This entry records surface energy, ionisation energy and electron affinity for 10 films with (0001) faces. None of the values are measured: each comes from an r2SCAN calculation in VASP.

| crystal | crystal structure | film | surface energy (J/m²) | ionisation energy (eV) | electron affinity (eV) |
|---|---|---|---|---|---|
| Na3Sb(0001) | P6_3/mmc | 9.5 Å | 0.297 | 2.9 | 1.84 |
| GaP(0001) | R-3m | 6.4 Å | 0.894 | 5.0 | 2.85 |
| In2O3(0001) | R-3c | 4.8 Å | 1.398 | 5.7 | 4.02 |
| Zr2HfS6(0001) | P-3m1 | 8.7 Å | 0.680 | 5.7 | 4.71 |
| La2O3(0001) | P-3m1 | 18.1 Å | 0.800 | 5.7 | 1.33 |
| ScInO3(0001) | R-3 | 9.6 Å | 1.358 | 6.5 | 3.07 |
| TiZnO3(0001) | R-3 | 13.8 Å | 0.739 | 6.6 | 3.04 |
| Ga2O3(0001) | R-3c | 6.7 Å | 1.189 | 7.3 | 3.58 |
| Sc2O3(0001) | P-3m1 | 5.5 Å | 0.646 | 7.4 | 2.95 |
| BeF2(0001) | P3_121 | 7.0 Å | 0.954 | 10.2 | 2.14 |

In this table there is no clear relation between surface energy and ionisation energy. The ionisation energy is highest for BeF2(0001) (10.2 eV) and lowest for Na3Sb(0001) (2.9 eV).